Formation energies of crystals with the antifluorite structure

For 17 crystals with the antifluorite structure, we calculated formation energies with RPA@r2SCAN in VASP 6.6.1. The results are in the table. Before the calculations, the structures were relaxed with r2SCAN. Mean atomic masses come from the formulas, not from the calculations.

```
crystal,mean atomic mass (u),formation energy (eV/atom)
Sn2C,83.1,1.391
Ca2C,30.7,0.274
Cd2Si,84.3,0.243
Be2Si,15.4,0.236
Cu2Ge,66.6,0.171
Zn2Si,52.9,0.151
Zn2Sn,83.2,0.104
Zn2Ge,67.8,0.068
Al2Cu,39.2,-0.182
Al2Co,37.6,-0.206
Mg2Si,25.6,-0.223
Cd2Pt,140.0,-0.231
Al2Ru,51.7,-0.304
Be2C,10.0,-0.364
In2Pt,141.6,-0.541
Al2Pd,53.5,-0.622
Al2Ir,82.1,-0.712
```

In this set, the formation energy does not follow the mean atomic mass in any clear way. Going down the group, the formation energy goes up and down: Zn2Si 0.151 eV/atom, Zn2Ge 0.068 eV/atom, Zn2Sn 0.104 eV/atom. Sn2C has the highest formation energy, at 1.391 eV/atom. Al2Ir has the lowest formation energy, at -0.712 eV/atom. With 83.1 u and 83.2 u, Sn2C and Zn2Sn are nearly equal in mean atomic mass. Their formation energy is not: 1.391 eV/atom versus 0.104 eV/atom.